Transverse speed of sound, product of resistivity and mean free path and Young's modulus for crystals of three elements

This table holds calculated transverse speed of sound, product of resistivity and mean free path and Young's modulus for 6 crystals of three elements. The calculations used PBEsol as implemented in the unnamed plane-wave code.

```
crystal,structure,transverse speed of sound (km/s),resistivity × mean free path (×10⁻¹⁶ Ω m²),Young's modulus (GPa)
TiWC,I-4m2,3.2,15.119,281
TaAl2Ru,I-4m2,2.6,13.847,173
In2Ni3Ag,P-6m2,2.3,13.427,127
Ta3Ru2W,P4/mmm,2.4,13.055,252
Al2NiAg,Heusler,2.5,10.278,116
Zr2WN3,P-3m1,3.6,7.070,347
```

Sorting by the product of resistivity and mean free path gives no recognizable order in the transverse speed of sound. Of all entries, TiWC shows the largest product of resistivity and mean free path (15.119 ×10⁻¹⁶ Ω m²) and Zr2WN3 the smallest product of resistivity and mean free path (7.070 ×10⁻¹⁶ Ω m²).